**Table of Fermi velocities for crystals of two elements**

Calculated values only: Fermi velocities of 10 crystals of two elements, obtained with FLEUR MaX-R8.1 at the PBEsol level. The crystal structures were relaxed beforehand with PBE. Mean atomic masses come from the formulas, not from the calculations.

```
crystal             mean atomic mass (u)  mean Fermi velocity (×10⁵ m/s)
In3Ag (P4/mmm)                    113.08                             9.7
NiPt3 (Cu3Au type)                160.98                             2.9
Mg2Zn (I4/mmm)                     38.00                            11.6
FeNi3 (Fm-3m)                      57.98                             2.4
ScZr3 (Cu3Au type)                 79.66                             3.2
CuPt (P4/mmm)                     129.31                             4.0
LaMg (CsCl type)                   81.61                             3.5
Hf2Ag (I4/mmm)                    154.95                             4.6
AuPd (P4/nmm)                     151.69                             3.9
MoP (WC type)                      63.46                             6.0
```

Of all entries, Mg2Zn has the highest Fermi velocity (11.6 ×10⁵ m/s) and FeNi3 the lowest (2.4 ×10⁵ m/s). No clear relation between mean atomic mass and Fermi velocity shows up in this table.